# Volume per atom and density for a set of crystals of space group P4/mmm

Using UPET at the PET-MAD-S 1.6 level, we obtained the volume per atom and density of 16 crystals of space group P4/mmm, as listed below. Only the mean atomic mass is derived from the formula, not from the calculations.

| crystal | volume per atom (Å³) | density (g/cm³) | mean atomic mass (u) |
|---|---|---|---|
| Al2GaInN4 | 9.782 | 6.25 | 36.8 |
| AlGaCo2 | 11.354 | 7.84 | 53.6 |
| NbAlPb2O6 | 12.210 | 8.57 | 63.0 |
| Li5CuSO2 | 12.347 | 2.43 | 18.0 |
| BaCaNb2O6 | 13.262 | 5.75 | 45.9 |
| Re2MoO9 | 13.294 | 6.37 | 51.0 |
| Hf2MnCo | 15.386 | 12.70 | 117.7 |
| Ba2NbBiO6 | 15.694 | 7.12 | 67.3 |
| WMo | 15.889 | 14.62 | 139.9 |
| TiW3 | 16.050 | 15.50 | 149.8 |
| Ga2Pt | 16.848 | 10.99 | 111.5 |
| LuScP2 | 19.923 | 5.87 | 70.5 |
| Cd7Si | 20.766 | 8.15 | 101.9 |
| La2In8Ir | 24.927 | 8.41 | 126.2 |
| Cd2TeSe | 25.692 | 6.97 | 107.8 |
| Cs2AgSbBr6 | 35.624 | 4.54 | 97.5 |

TiW3 shows the highest density in the set, 15.50 g/cm³, and Li5CuSO2 the lowest, 2.43 g/cm³. Across the table, mean atomic mass and density broadly rise together. One departure from this trend involves Cd2TeSe and NbAlPb2O6: although the mean atomic mass of Cd2TeSe is higher (107.8 u versus 63.0 u), its density, 6.97 g/cm³, is lower than that of NbAlPb2O6, 8.57 g/cm³. The lower density of Cd2TeSe compared with NbAlPb2O6, despite its heavier atoms, follows from its volume per atom of 25.692 Å³ against 12.210 Å³. As density equals mean atomic mass divided by volume per atom, the larger volume accounts for the difference. In Cs2AgSbBr6 and AlGaCo2 we find one more exception: Cs2AgSbBr6 has the higher mean atomic mass (97.5 u vs. 53.6 u), while its density is lower (4.54 g/cm³ vs. 7.84 g/cm³). In the comparison between Cs2AgSbBr6 and AlGaCo2, the heavier atoms of Cs2AgSbBr6 are more than offset by the room they take up: 35.624 Å³ per atom against 11.354 Å³. Density being mean atomic mass divided by volume per atom, Cs2AgSbBr6 is the less dense crystal.